**Electron affinity, minimum direct gap and ionisation energy for a set of films that contain lead**

Below are calculated values of the electron affinity, minimum direct gap and ionisation energy for 10 films that contain lead. The method is HSE06@PBE, and the program is GPAW. All structures had first been relaxed with PBE.

| crystal | crystal structure | film | electron affinity (eV) | minimum direct gap (eV) | ionisation energy (eV) |
|---|---|---|---|---|---|
| SnPb2SeS2(11-20) | P3m1 | 8.5 Å | 3.2 | 1.7 | 4.81 |
| MgPbSeS(11-20) | R3m | 6.1 Å | 3.6 | 1.4 | 5.00 |
| Pb3Te2Se(10-10) | P-3m1 | 11.8 Å | 4.0 | 1.0 | 4.91 |
| PbSe(001) | rock salt | 9.3 Å | 3.6 | 1.2 | 4.82 |
| SrPbF4(11-20) | R-3m | 6.3 Å | 1.3 | 6.0 | 7.11 |
| PbTe(110) | rock salt | 4.6 Å | 3.4 | 1.8 | 5.06 |
| SrPbTe2(11-20) | R-3m | 7.1 Å | 3.3 | 1.1 | 4.40 |
| SnPbO2(11-20) | R3m | 5.7 Å | 3.1 | 1.9 | 4.86 |
| Ca2PbO4(010) | Pbam | 14.9 Å | 3.5 | 2.9 | 6.17 |
| Pb3Se2S(11-20) | P-3m1 | 8.7 Å | 3.4 | 1.9 | 5.19 |

Of all crystals in the table, SrPbF4(11-20) has the largest minimum direct gap, at 6.0 eV. The smallest minimum direct gap belongs to Pb3Te2Se(10-10), at 1.0 eV. Most crystals with a larger minimum direct gap also have a higher ionisation energy. The rule is not strict.

SnPb2SeS2(11-20) and Pb3Te2Se(10-10) go against this tendency. The minimum direct gap of SnPb2SeS2(11-20) is larger, 1.7 eV against 1.0 eV. Yet its ionisation energy is lower, 4.81 eV against 4.91 eV. If only the 5 crystals that contain selenium are counted, the mean minimum direct gap is 1.4 eV. The other crystals give a mean of 2.7 eV.